## Calculated change in volume per atom, distance to the site's neighbours and density of states near the Fermi level: point defects in crystals that contain germanium

10 point defects in crystals that contain germanium, change in volume per atom, distance to the site's neighbours and density of states near the Fermi level. All values calculated with PBEsol in VASP 6.6.1.

| crystal | crystal structure | defect | change in volume (%) | mean distance to neighbours (Å) | DOS within 0.4 eV of the Fermi level (states/eV per atom) |
|---|---|---|---|---|---|
| SiGeSn2 | Pmm2 | 25% Sb | 3.555 | 2.748 | 0.19 |
| MoSiGe | I4mm | Ta-doped, cell of 27 atoms | 0.885 | 2.676 | 0.22 |
| Mo4SiGe7 | Pm | 14.3% Al | 0.059 | 2.606 | 0.28 |
| Hf4Ni7Ge6 | Im-3m | 7.14% Pd | 1.054 | 2.537 | 0.72 |
| GePb | zinc blende | 25% Al | -7.355 | 2.516 | 0.31 |
| YCo2Ge2 | I4/mmm | Ni-doped, cell of 25 atoms | 0.282 | 2.323 | 0.74 |
| Si2GeC | R3m | 25% Sb | 18.039 | 2.230 | 0.26 |
| Si7Ge3C4 | Imm2 | 25% N | 1.301 | 2.065 | 0.22 |
| Si5Ge2C3 | I-4m2 | 6.67% N | 0.253 | 1.933 | 0.22 |
| Si5GeC4 | Cm | 12.5% N | -0.805 | 1.926 | 0.14 |

The data show no clear dependence of density of states near the Fermi level on distance to the site's neighbours. The 7 crystals that contain silicon have a mean density of states near the Fermi level of 0.22 states/eV per atom, the others one of 0.59 states/eV per atom.